This table holds calculated band gaps of 16 crystals with the zinc-blende structure. Method: HSE06, program: VASP. The crystal structures were relaxed beforehand with PBEsol. The mean atomic mass is not a calculated result. It follows from the formula.

| crystal | mean atomic mass (u) | band gap (eV) |
|---|---|---|
| BiP | 120.0 | 0.00 |
| HgSe | 139.8 | 0.00 |
| GaBi | 139.4 | 0.00 |
| HgTe | 164.1 | 0.00 |
| TiGe | 60.2 | 0.64 |
| RuGe | 86.8 | 0.72 |
| CdO | 64.2 | 0.99 |
| ZrC | 51.6 | 1.14 |
| BSb | 66.3 | 1.27 |
| BAs | 42.9 | 1.86 |
| AlAs | 51.0 | 2.12 |
| YP | 59.9 | 2.37 |
| CuCl | 49.5 | 2.43 |
| ZnSe | 72.2 | 2.50 |
| ZnS | 48.7 | 3.50 |
| BN | 12.4 | 5.80 |

Split by whether they contain boron, the crystals give mean band gap values of 2.98 eV (3 crystals) and 1.26 eV (the rest). Where the mean atomic mass is higher, the band gap is usually smaller. An exception: ZnSe has a higher mean atomic mass than ZrC (72.2 u against 51.6 u), while its band gap is larger (2.50 eV against 1.14 eV).